### Table of density and mean nearest-neighbour distance for crystals that contain bismuth

Using Quantum ESPRESSO 7.5 with PW91, we calculated the density and mean nearest-neighbour distance for 18 crystals that contain bismuth. The table shows what came out.

| crystal | structure | density (g/cm³) | mean nearest-neighbour distance (Å) |
|---|---|---|---|
| Na6BiSb | P-6m2 | 3.1 | 3.169 |
| YBi | rock salt | 7.8 | 3.164 |
| BaLiBi | P-6m2 | 5.8 | 3.136 |
| LuBi | rock salt | 10.6 | 3.106 |
| Na6BiAs | P-6m2 | 3.0 | 3.045 |
| ScBi | rock salt | 7.7 | 3.011 |
| Na6BiP | P-6m2 | 2.8 | 2.988 |
| YPtBi | half-Heusler | 10.7 | 2.922 |
| YNiBi | half-Heusler | 8.7 | 2.809 |
| Nb3Bi | Pm-3n | 10.5 | 2.764 |
| CuBi | NiAs type | 10.3 | 2.726 |
| Nb6BiSb | Pm-3 | 9.7 | 2.720 |
| ScNiBi | half-Heusler | 8.5 | 2.707 |
| CsBiO3 | cubic perovskite | 7.6 | 2.385 |
| RbBiO3 | cubic perovskite | 7.0 | 2.340 |
| TlBiO3 | cubic perovskite | 9.6 | 2.331 |
| KBiO3 | cubic perovskite | 6.3 | 2.313 |
| Li2NbBiO6 | R-3 | 5.9 | 1.984 |

For these crystals, the mean nearest-neighbour distance and the density seem to vary independently of each other. Compare BaLiBi and LuBi. Their mean nearest-neighbour distances are close, at 3.136 Å and 3.106 Å, while the density is 5.8 g/cm³ for BaLiBi and 10.6 g/cm³ for LuBi.